## Crystals of space group P-6: density and volume per atom

Using PBE in CP2K, we calculated the density and volume per atom of 8 crystals of space group P-6, and the results are listed below.

| crystal | density (g/cm³) | volume per atom (Å³) |
|---|---|---|
| MgHgPbSe3 | 6.64 | 27.880 |
| Hf3Ru3BiAsP | 12.20 | 17.449 |
| Ta3Ir3SiGe2 | 15.30 | 15.594 |
| TaNbMoP3 | 8.27 | 15.493 |
| TiPt6Si2 | 15.36 | 15.309 |
| Ta2NbC3 | 11.13 | 12.200 |
| TiTaN2 | 9.72 | 10.975 |
| TaAlN2 | 9.16 | 10.694 |

The table spans volume per atom values from 10.694 Å³ for TaAlN2 up to 27.880 Å³ for MgHgPbSe3. Knowing the volume per atom of a crystal in this set tells you little about its density. For reference, density equals mean atomic mass over volume per atom. Taking u and Å³ as units, a factor of 1.6605 turns the ratio into g/cm³. A mean volume per atom of 12.991 Å³ applies to the 5 crystals that contain tantalum, against 20.213 Å³ for all other entries.